The table lists the electronic permittivities of 13 crystals that contain zirconium, calculated with PBE in VASP 6.6.1. The formula alone fixes the mean atomic mass, so it is not a calculated result.

| crystal | structure | electronic relative permittivity | mean atomic mass (u) |
|---|---|---|---|
| ZrSi5C6 | P31m | 9.106 | 25.3 |
| Li2ZrMoO6 | R3 | 5.518 | 29.7 |
| ZrSiO4 | P-42_1m | 4.617 | 30.6 |
| Zr2TiSiO8 | I-4m2 | 4.696 | 32.2 |
| Li2ZrTeO6 | R3 | 4.362 | 32.9 |
| Zr3GeO8 | Cmmm | 5.058 | 39.5 |
| Zr2HfTiO8 | I-42m | 5.587 | 44.7 |
| Ca2ZrPbO6 | P4/mmm | 4.929 | 47.5 |
| Zr3HfO8 | P2 | 4.974 | 48.3 |
| Ce2ZrO6 | I4/mmm | 7.296 | 51.9 |
| ZrHf2TiO8 | P2 | 4.739 | 52.0 |
| ZrHfO4 | I4_1/a | 5.256 | 55.6 |
| ZrWN2O2 | Pc | 10.149 | 55.8 |

Sorting by the electronic permittivity leaves the mean atomic mass without any clear pattern. Of all entries, ZrWN2O2 reaches the highest electronic permittivity (10.149), while Li2ZrTeO6 stays at the lowest (4.362). Whether every one of these crystals can be made remains open, since calculations of this kind do not show it. Some exist only on paper.